Overview of the calculated formation energy and band gap of crystals of three elements

Listed below are the formation energy and band gap of 15 crystals of three elements, as calculated with r2SCAN in the unnamed code.

| crystal | structure | formation energy (eV/atom) | band gap (eV) |
|---|---|---|---|
| Si3SnC2 | P3m1 | 0.53 | 0.0 |
| SiSn5N8 | Pm | 0.04 | 0.9 |
| ReW6Mo | P2/m | 0.02 | 0.0 |
| Th8CdCu3 | P422 | -0.07 | 0.0 |
| ZrTaSi2 | R-3m | -0.42 | 0.0 |
| Hf3Ni4Si | Pm | -0.48 | 0.0 |
| ScHfSn | P4/nmm | -0.57 | 0.0 |
| HfTiSe4 | P2_1 | -1.24 | 0.3 |
| Ba2Cu3O5 | Cmmm | -1.59 | 0.0 |
| MgAs2O6 | C2/m | -1.60 | 3.3 |
| Si3Sn9O16 | C222 | -1.83 | 1.5 |
| Na3CrCl6 | P-31c | -1.87 | 2.8 |
| K4Br3Cl | Im-3m | -2.06 | 5.0 |
| HfCdO3 | R-3 | -2.76 | 3.6 |
| Zr4HfO10 | Immm | -3.70 | 3.9 |

An inverse relation between formation energy and band gap is seen: the crystals with a higher formation energy mostly show a smaller band gap. An exception to this tendency is provided by SiSn5N8 and ScHfSn: SiSn5N8 has the higher formation energy of the two (0.04 eV/atom against -0.57 eV/atom), yet its band gap (0.9 eV) is larger than that of ScHfSn (0.0 eV). A mean band gap of 2.5 eV is obtained for the 5 crystals that contain oxygen, and one of 0.9 eV for the rest.